# Computed formation energy and effective hole mass of crystals that contain indium

We run PBE calculations in GPAW on 6 crystals that contain indium and collect their formation energy and effective hole mass in the table below.

```
crystal     structure  formation energy (eV/atom)  hole mass (mₑ)
ScInN2           C2/m                      -0.745           0.548
CsRbScInF6      F-43m                      -3.042           1.237
AlIn2P3          P3m1                      -0.358           0.199
AlInP2           P3m1                      -0.414           0.290
ScInN2             C2                      -0.743           0.726
AlInO3            R3c                      -2.194           2.675
```

The table shows a clear tendency. Crystals whose effective hole mass is larger mostly have a formation energy that is lower. ScInN2 (C2) breaks this: its effective hole mass is 0.726 mₑ against 0.548 mₑ for ScInN2 (C2/m), so it has the larger effective hole mass, yet its formation energy of -0.743 eV/atom is higher than the -0.745 eV/atom of ScInN2 (C2/m). Of all these crystals, AlIn2P3 shows the smallest effective hole mass at 0.199 mₑ, while AlInO3 reaches 2.675 mₑ, the largest effective hole mass here.